This entry gives effective electron masses for 10 crystals of space group Fm-3m. The values come from WC calculations in Quantum ESPRESSO. The mean atomic mass is given for reference. It follows directly from the formula.

```
crystal    mean atomic mass (u)  electron mass (mₑ)
LiSbF6                    30.34                1.06
NaSbF6                    32.34                0.96
KSbF6                     34.36                1.19
K3P                       37.07                0.16
Na2TaNbO6                 41.58                0.40
K2TaNbO6                  44.80                0.39
Rb2TaNbO6                 54.08                0.39
K3Sb                      59.76                0.12
Cs2TaNbO6                 63.57                0.40
K3Bi                      81.57                0.05
```

The effective electron mass mostly runs against the mean atomic mass. A higher mean atomic mass tends to mean a smaller effective electron mass. Cs2TaNbO6 goes against this: its mean atomic mass is higher than that of K3P (63.57 u against 37.07 u), yet its effective electron mass is larger (0.40 mₑ against 0.16 mₑ). The largest effective electron mass is that of KSbF6, at 1.19 mₑ. The smallest effective electron mass is that of K3Bi, at 0.05 mₑ.